# Data on crystals of two elements: net spin moments per atom

For 10 crystals of two elements, the net spin moments per atom were calculated with LDA using GPAW, and the results are given below. Geometries were taken from a prior relaxation with rVV10. Unlike the other columns, the mean atomic mass follows directly from each formula.

| crystal | net moment per atom (μB) | mean atomic mass (u) |
|---|---|---|
| MnCl2 (P4/mmm) | 1.570 | 41.95 |
| FeBr2 (CdI2 type) | 1.333 | 71.88 |
| CoCl2 (R-3m) | 1.000 | 43.28 |
| CrTe2 (P-3m1) | 0.809 | 102.40 |
| CrCl3 (P3_212) | 0.750 | 39.59 |
| NiCl2 (P4/mmm) | 0.392 | 43.20 |
| CoI2 (C2/m) | 0.134 | 104.24 |
| ReTe2 (Pa-3) | 0.000 | 147.14 |
| VCl3 (R-3) | 0.000 | 39.32 |
| FeSe (Cmme) | 0.000 | 67.41 |

The net spin moment per atom and the mean atomic mass show no clear relation in this table.